# Density, band gap and mean nearest-neighbour distance of crystals that contain aluminium

This table gives calculated density, band gap and mean nearest-neighbour distance for 9 crystals that contain aluminium. The method is vdW-DF2, and the calculations were done in SIESTA 5.4.2. Unlike the other columns, the mean atomic mass needs no calculation. The formula fixes it.

| crystal | structure | mean atomic mass (u) | density (g/cm³) | band gap (eV) | mean nearest-neighbour distance (Å) |
|---|---|---|---|---|---|
| ScAlN2 | P3m1 | 24.99 | 3.147 | 3.077 | 1.9856 |
| Al2O3 | C2/m | 20.39 | 3.340 | 4.355 | 1.8297 |
| ScAlO3 | R3m | 23.99 | 3.587 | 3.839 | 1.9588 |
| AlN | rock salt | 20.49 | 3.806 | 4.192 | 2.0756 |
| ScAlN2 | P4/mmm | 24.99 | 3.846 | 0.934 | 2.2072 |
| Sc3Al2N5 | I4/mmm | 25.89 | 3.888 | 0.517 | 2.1623 |
| Sc2AlN3 | Immm | 26.49 | 3.937 | 0.698 | 2.1789 |
| GaAlN2 | P3m1 | 31.18 | 4.352 | 2.366 | 1.9565 |
| AlInO3 | R3m | 37.96 | 5.295 | 1.684 | 1.9934 |

The mean nearest-neighbour distance is largest for ScAlN2 (P4/mmm), at 2.2072 Å, and smallest for Al2O3, at 1.8297 Å. Crystals with a larger mean nearest-neighbour distance tend to have a smaller band gap. AlN and GaAlN2 go against this. Although AlN has the larger mean nearest-neighbour distance of the two (2.0756 Å and 1.9565 Å), its band gap of 4.192 eV is larger than the 2.366 eV of GaAlN2.